### Calculated density and volume per atom of crystals of three elements

This table collects calculated density and volume per atom for 15 crystals of three elements, obtained with SOGGA in VASP. Mean atomic masses are taken from the formulas, while all other values are calculated.

```json
[
  {"crystal": "LiNbO2 (P6_3/mmc)", "density (g/cm³)": 5.87, "mean atomic mass (u)": 33.0, "volume per atom (Å³)": 9.326},
  {"crystal": "Zn2PN3 (Cmc2_1)", "density (g/cm³)": 5.45, "mean atomic mass (u)": 34.0, "volume per atom (Å³)": 10.341},
  {"crystal": "NbAl6Mo (P4/mmm)", "density (g/cm³)": 4.80, "mean atomic mass (u)": 43.8, "volume per atom (Å³)": 15.168},
  {"crystal": "Al4GaCo5 (P4/mmm)", "density (g/cm³)": 6.98, "mean atomic mass (u)": 47.2, "volume per atom (Å³)": 11.235},
  {"crystal": "Mg3BeSe4 (P-43m)", "density (g/cm³)": 3.53, "mean atomic mass (u)": 49.7, "volume per atom (Å³)": 23.424},
  {"crystal": "LaYO3 (P-6m2)", "density (g/cm³)": 4.56, "mean atomic mass (u)": 55.2, "volume per atom (Å³)": 20.097},
  {"crystal": "YTaO4 (P2/c)", "density (g/cm³)": 7.68, "mean atomic mass (u)": 55.6, "volume per atom (Å³)": 12.033},
  {"crystal": "MnCo2Sn (Heusler)", "density (g/cm³)": 9.50, "mean atomic mass (u)": 72.9, "volume per atom (Å³)": 12.732},
  {"crystal": "Ga4SbAs3 (P-43m)", "density (g/cm³)": 5.45, "mean atomic mass (u)": 78.2, "volume per atom (Å³)": 23.824},
  {"crystal": "CdHgO2 (P4/nmm)", "density (g/cm³)": 10.57, "mean atomic mass (u)": 86.2, "volume per atom (Å³)": 13.545},
  {"crystal": "Ga4BiAs3 (P-43m)", "density (g/cm³)": 6.05, "mean atomic mass (u)": 89.1, "volume per atom (Å³)": 24.463},
  {"crystal": "Ge3Te2Se (P-3m1)", "density (g/cm³)": 6.44, "mean atomic mass (u)": 92.0, "volume per atom (Å³)": 23.725},
  {"crystal": "Hf4CN2 (I-4m2)", "density (g/cm³)": 13.57, "mean atomic mass (u)": 107.7, "volume per atom (Å³)": 13.180},
  {"crystal": "V4Pd5Pt3 (C2)", "density (g/cm³)": 13.23, "mean atomic mass (u)": 110.1, "volume per atom (Å³)": 13.820},
  {"crystal": "Lu4Se3S (Pm-3m)", "density (g/cm³)": 9.77, "mean atomic mass (u)": 121.1, "volume per atom (Å³)": 20.581}
]
```

The highest density in the table belongs to Hf4CN2 (13.57 g/cm³), the lowest to Mg3BeSe4 (3.53 g/cm³). As a tendency, the density grows with the mean atomic mass across these crystals.

Compare Ga4SbAs3 and Al4GaCo5: the mean atomic mass is 78.2 u for Ga4SbAs3 and 47.2 u for Al4GaCo5, yet the density of Ga4SbAs3, 5.45 g/cm³, is lower than that of Al4GaCo5, 6.98 g/cm³. The heavier atoms of Ga4SbAs3 do not make it the denser crystal, because they take up more room (23.824 Å³ per atom against 11.235 Å³ for Al4GaCo5). Since density is mean atomic mass over volume per atom, this difference in volume decides the comparison. A further exception is Mg3BeSe4, which has a higher mean atomic mass than LiNbO2 (49.7 u against 33.0 u) but a lower density (3.53 g/cm³ against 5.87 g/cm³). The atoms of Mg3BeSe4 take up more room than those of LiNbO2, with 23.424 Å³ against 9.326 Å³ per atom. That is why it is less dense despite its heavier atoms, since density is mean atomic mass over volume per atom.